### Outward shift of the neighbours, defect formation energy and maximum shift of a host atom of niobium vacancies in crystals that contain nitrogen

10 niobium vacancies in crystals that contain nitrogen were calculated with PBE in the unnamed plane-wave code. The table gives their outward shift of the neighbours, defect formation energy and maximum shift of a host atom.

| crystal | crystal structure | defect | mean outward shift of neighbours (Å) | defect formation energy (eV) | max. shift of a host atom (Å) |
|---|---|---|---|---|---|
| Nb5C2N3 | Cm | Nb vacancy (site 5 of 5), cell of 29 atoms | 0.162 | 3.83 | 0.20 |
| ZrNbN2 | P-6m2 | Nb vacancy, cell of 35 atoms | 0.119 | 3.10 | 0.14 |
| NbN | I4_1md | Nb vacancy, cell of 35 atoms | 0.113 | 1.39 | 0.12 |
| ZrHfNbN3 | Imm2 | Nb vacancy, cell of 29 atoms | 0.083 | 0.74 | 0.14 |
| TiNb3N4 | P-6m2 | Nb vacancy (site 1 of 2), cell of 31 atoms | 0.083 | 3.68 | 0.15 |
| Ta2Nb3N5 | P-6m2 | Nb vacancy (site 2 of 2), cell of 39 atoms | 0.078 | 3.55 | 0.16 |
| Ta2NbCN2 | Pm | Nb vacancy, cell of 35 atoms | 0.078 | 6.16 | 0.13 |
| HfNbCN | R3m | Nb vacancy, cell of 27 atoms | 0.075 | 3.15 | 0.13 |
| Hf2Nb3WN6 | P3m1 | Nb vacancy (site 2 of 3), cell of 47 atoms | 0.064 | 1.13 | 0.09 |
| Ta2NbN3 | P-6 | Nb vacancy, cell of 35 atoms | 0.060 | 3.75 | 0.09 |

The outward shift of the neighbours and the maximum shift of a host atom tend to increase together across the table. Compare the Nb vacancy in NbN with the Nb vacancy in Ta2Nb3N5: outward shift of the neighbours 0.113 Å and 0.078 Å, maximum shift of a host atom 0.12 Å and 0.16 Å. Here the larger outward shift of the neighbours comes with the smaller maximum shift of a host atom. The Nb vacancy in Nb5C2N3 has the largest outward shift of the neighbours in the table, 0.162 Å, and the Nb vacancy in Ta2NbN3 the smallest, 0.060 Å.

All defects are taken as neutral, and the energies refer to atoms exchanged with the pure elements.